# Crystals that contain manganese, calculated volume per atom, density and maximum atomic spin moment

The table below lists the volume per atom, density and maximum atomic spin moment of 11 crystals that contain manganese, calculated at the PBEsol+U level with VASP. The mean atomic mass is derived from the formula, not from the calculations.

```
crystal     structure  volume per atom (Å³)  density (g/cm³)  mean atomic mass (u)  max. spin moment of an atom (μB)
MnO2           P4_2nm                 9.371             5.13                    29                              3.02
MnGeO3            R3c                10.121             5.76                    35                              4.63
MnCO3            R-3c                10.246             3.73                    23                              4.66
MnO              R-3m                10.876             5.42                    35                              4.55
SrMnO3       P6_3/mmc                12.368             5.12                    38                              3.04
MnPbO3       P6_3/mmc                12.496             8.24                    62                              3.06
BaMnO3       P6_3/mmc                13.542             5.89                    48                              3.05
MnAlCdAgO4        I-4                13.617             5.58                    46                              4.58
MnSe        rock salt                20.017             5.55                    67                              4.51
MgMnTeSe         Pmm2                29.246             4.06                    71                              4.56
MnCdTe2         P-4m2                33.261             5.27                   106                              4.56
```

At the top of the range for volume per atom is MnCdTe2, with 33.261 Å³. At the bottom is MnO2, with 9.371 Å³. A higher mean atomic mass tends to go with a larger volume per atom, although not in every case. Compare MnPbO3 with MnAlCdAgO4: mean atomic mass 62 u against 46 u, volume per atom 12.496 Å³ against 13.617 Å³. Here the higher mean atomic mass comes with a smaller volume per atom, contrary to the tendency. Splitting the table, the 8 crystals that contain oxygen give a mean volume per atom of 11.580 Å³ and the others 27.508 Å³.